We calculate density of states near the Fermi level and volume per atom for 9 crystals of space group R-3m with PBEsol, running the unnamed code, and list the results below. Unlike the other columns, the mean atomic mass is read off the formula rather than computed.

```
crystal     DOS within 0.2 eV of the Fermi level (states/eV per atom)  volume per atom (Å³)  mean atomic mass (u)
Ca3Ce3CdPb                                                        2.7                28.730                 107.5
Pd5Pt3                                                            2.0                14.691                 139.7
CuIr                                                              1.1                12.937                 127.9
CoNiW4                                                            1.1                15.463                 142.2
ZrNbSi2                                                           0.5                17.716                  60.1
Nb5CN4                                                            0.4                10.627                  53.3
Mg3Sn2S2                                                          0.4                22.140                  53.5
Cu                                                                0.3                11.312                  63.5
Li5Sn2                                                            0.2                17.560                  38.9
```

The density of states near the Fermi level spans from 0.2 states/eV per atom for Li5Sn2 to 2.7 states/eV per atom for Ca3Ce3CdPb. We see a general tendency for a higher mean atomic mass to go with a higher density of states near the Fermi level. CoNiW4 and Ca3Ce3CdPb do not fit the tendency. With the higher mean atomic mass (142.2 u against 107.5 u), CoNiW4 still has the lower density of states near the Fermi level (1.1 states/eV per atom against 2.7 states/eV per atom).